Crystals of four elements, calculated mean nearest-neighbour distance and density

UPET calculations with PET-MAD-S 1.6 give the mean nearest-neighbour distance and density listed here for 17 crystals of four elements.

| crystal | structure | mean nearest-neighbour distance (Å) | density (g/cm³) |
|---|---|---|---|
| Ta2Mo2CN | P2/m | 2.1318 | 12.443 |
| Hf2TiNb4N7 | Imm2 | 2.1740 | 9.500 |
| HfCoNiSi2 | I-4m2 | 2.3602 | 8.892 |
| La4MgIn3Ag8 | Pm-3m | 3.1098 | 7.929 |
| Ti3Al2WC2 | P3m1 | 2.2813 | 6.182 |
| Ba3ZrTi2O9 | Pmm2 | 2.1187 | 6.022 |
| Sc2AlInN4 | R-3m | 2.1915 | 5.500 |
| Cd4Te2SeS | Cm | 2.6507 | 5.462 |
| Ca2ZrHfO6 | Fm-3m | 2.2118 | 5.403 |
| BaSrSn2Se6 | Imm2 | 2.7860 | 5.363 |
| InBSbP | R3m | 2.1881 | 5.313 |
| AlIn3P2N2 | Cmm2 | 2.1620 | 5.123 |
| Mg2CdHgSe4 | Pmm2 | 2.5996 | 5.069 |
| RbCdGeAs2 | P-1 | 2.6938 | 4.987 |
| ZnAl2P2I2 | C2 | 2.4126 | 3.778 |
| Sn2NClF4 | Pmmm | 2.1040 | 3.763 |
| Al2Ga2InP5 | R3m | 2.3790 | 3.591 |

Here the density says little about the mean nearest-neighbour distance. For AlIn3P2N2 and Mg2CdHgSe4 the density is close, 5.123 g/cm³ and 5.069 g/cm³, while the mean nearest-neighbour distance is clearly apart, 2.1620 Å and 2.5996 Å.

Some of these crystals exist only on paper. Calculations like these do not tell whether all of them can be made.